We ran PBEsol calculations in GPAW on 14 point defects in crystals that contain arsenic and collected their distance to the site's neighbours and maximum gap near the Fermi level in the table below.

| crystal | crystal structure | defect | mean distance to neighbours (Å) | max. gap near the Fermi level (eV) |
|---|---|---|---|---|
| Ga5InAs6 | Pmm2 | Al-doped, cell of 24 atoms | 2.4746 | 0.23 |
| AlGa3SbAs3 | Pmm2 | Si-doped, cell of 32 atoms | 2.4175 | 0.23 |
| AlGaInAs3 | P3m1 | Se-doped, cell of 24 atoms | 2.6569 | 0.24 |
| Al3Ga3Sb4As2 | Cm | Si-doped, cell of 24 atoms | 2.4326 | 0.35 |
| GaAs | wurtzite | Al-doped, cell of 36 atoms | 2.4585 | 0.46 |
| AlGaIn2As4 | I-4 | Be-doped, cell of 32 atoms | 2.2787 | 0.47 |
| Ga3AlAs4 | I222 | Zn-doped, +0.5% biaxial strain in the (100) plane, cell of 32 atoms | 2.4326 | 0.59 |
| B3SbAs2 | P3m1 | Si-doped, cell of 24 atoms | 2.0579 | 0.61 |
| GaAlAs2 | R3m | In-doped, cell of 28 atoms | 2.6001 | 0.68 |
| Sb4AsTe4Br | – | 25% Mg, sheet | 2.9887 | 0.71 |
| BAs | zinc blende | Sb-doped, cell of 32 atoms | 2.2016 | 1.05 |
| AlInAsP | P3m1 | 11.1% Se, +1% biaxial strain in the (0001) plane | 2.6334 | 1.06 |
| Al2AsP | R3m | Mg-doped, cell of 28 atoms | 2.5342 | 1.16 |
| NaAsF6 | R-3 | Si-doped, cell of 32 atoms | 1.7000 | 5.20 |

As far as this table goes, the distance to the site's neighbours and the maximum gap near the Fermi level are not related in any obvious way. If we take only the 8 crystals that contain gallium, the maximum gap near the Fermi level averages 0.41 eV. Over the remaining crystals it averages 1.63 eV.